Below are 7 crystals of space group Im-3m that contain iron with their lattice parameter a, Young's modulus and maximum zone-centre phonon frequency without LO shift. All values come from PET-OMat-S calculations run in UPET.

```
crystal,a (Å),Young's modulus (GPa),"max. phonon at Γ, no LO shift (cm⁻¹)"
MnFe4Co3,5.661,232.10,314
Ga4FeIr3,6.039,219.05,241
Fe4Co3Pt,5.817,120.37,290
Fe4Co3Pd,5.806,97.58,295
Fe4Co3Ni,5.684,120.58,284
Mn3Fe5,5.634,219.45,316
Fe5W3,5.932,156.01,249
```

Crystals with a larger lattice parameter a mostly have a lower maximum zone-centre phonon frequency without LO shift. Fe4Co3Pt and Fe4Co3Ni break the pattern. Fe4Co3Pt has the larger lattice parameter a, 5.817 Å to 5.684 Å, but its maximum zone-centre phonon frequency without LO shift is higher, 290 cm⁻¹ to 284 cm⁻¹. The lattice parameter a increases step by step down the group: Fe4Co3Ni 5.684 Å, Fe4Co3Pd 5.806 Å, Fe4Co3Pt 5.817 Å.